The table lists minimum direct gap, electron affinity and surface energy for 9 films that contain oxygen, calculated at the LDA level with the unnamed plane-wave code.

```
crystal,crystal structure,film,minimum direct gap (eV),electron affinity (eV),surface energy (J/m²)
Sr2ZrTiO6(100),I4/m,5.6 Å,3.7,2.076,1.2
HfO2(100),P4_2/nmc,5.3 Å,2.5,2.378,2.1
MgSiO3(11-20),R-3,9.4 Å,3.7,3.259,1.8
Sr2HfSnO6(100),I4/m,8.5 Å,2.6,3.712,1.5
ScInCdO4(11-20),R3m,8.5 Å,1.6,4.157,1.2
Ag2O(111),Pn-3m,10.7 Å,0.4,4.825,0.7
CdO(10-10),wurtzite,6.2 Å,0.6,5.627,0.9
SnSiO4(010),Cmmm,15.9 Å,1.7,5.753,1.5
TiO2(110),rutile,9.6 Å,1.5,6.264,1.1
```

Extremes of surface energy: HfO2(100) at 2.1 J/m² and Ag2O(111) at 0.7 J/m². A higher surface energy tends to go with a larger minimum direct gap. The trend does not hold for HfO2(100) and Sr2ZrTiO6(100): with a higher surface energy (2.1 J/m² against 1.2 J/m²), HfO2(100) has a smaller minimum direct gap (2.5 eV against 3.7 eV).